Calculated ionisation energy and band gap, films that contain sodium

The table lists ionisation energy and band gap for 6 films that contain sodium. We compute all values with LDA in Quantum ESPRESSO. We take structures that were relaxed beforehand with r2SCAN, not with the method of these calculations.

| crystal | crystal structure | film | ionisation energy (eV) | band gap (eV) |
|---|---|---|---|---|
| Na3Sb(0001) | P6_3/mmc | 19.1 Å | 3.011 | 0.4 |
| NaMoO3F(010) | P2_1/m | 7.4 Å | 8.413 | 3.2 |
| NaSbO2(001) | C2/c | 10.9 Å | 5.036 | 1.7 |
| Na2PtH6(110) | Fm-3m | 5.1 Å | 6.221 | 3.9 |
| NaReO4(001) | I4_1/a | 11.5 Å | 8.342 | 3.5 |
| NaBF4(100) | Cmcm | 6.8 Å | 9.720 | 7.8 |

The table shows the band gap mostly following the ionisation energy: higher ionisation energy, larger band gap. Compare NaMoO3F(010) with Na2PtH6(110): the ionisation energy of NaMoO3F(010) is higher (8.413 eV against 6.221 eV), and still its band gap is smaller, at 3.2 eV against 3.9 eV. The band gap is largest for NaBF4(100) (7.8 eV) and smallest for Na3Sb(0001) (0.4 eV).